The table below gives the density of states near the Fermi level, band gap and longitudinal speed of sound of 15 crystals of four elements, all calculated with PBEsol in SIESTA 5.4.2.

| crystal | structure | DOS within 0.2 eV of the Fermi level (states/eV per atom) | band gap (eV) | longitudinal speed of sound (km/s) |
|---|---|---|---|---|
| Ba2TaRuO6 | Fm-3m | 0.4 | 0.000 | 6.27 |
| CaZn2SbAs | P3m1 | 0.0 | 0.000 | 4.31 |
| CuGePF | P4/mmm | 0.2 | 0.000 | 5.49 |
| TiAlCoCu | P4mm | 0.7 | 0.000 | 6.33 |
| LaCoSeO2 | Pmm2 | 0.6 | 0.000 | 5.11 |
| TiInFeCo | F-43m | 0.3 | 0.000 | 6.15 |
| NiCu2PbS4 | I-4 | 0.7 | 0.000 | 4.19 |
| Ba2ZrTaO6 | P4/mmm | 0.2 | 0.000 | 6.40 |
| NbVCN | P-6m2 | 0.5 | 0.000 | 8.09 |
| AlIn3Bi2P2 | R3m | 0.1 | 0.000 | 3.50 |
| TiNb2MoN4 | P3m1 | 0.4 | 0.000 | 8.88 |
| BaSrTa2O6 | Fm-3m | 0.2 | 0.000 | 6.21 |
| ZrNbCN | P4/mmm | 0.4 | 0.000 | 8.43 |
| CoPdSeO | R3m | 0.9 | 0.000 | 4.91 |
| CuSnPF | P4/mmm | 0.1 | 0.000 | 4.82 |

The density of states near the Fermi level and the longitudinal speed of sound show no clear relation in this table.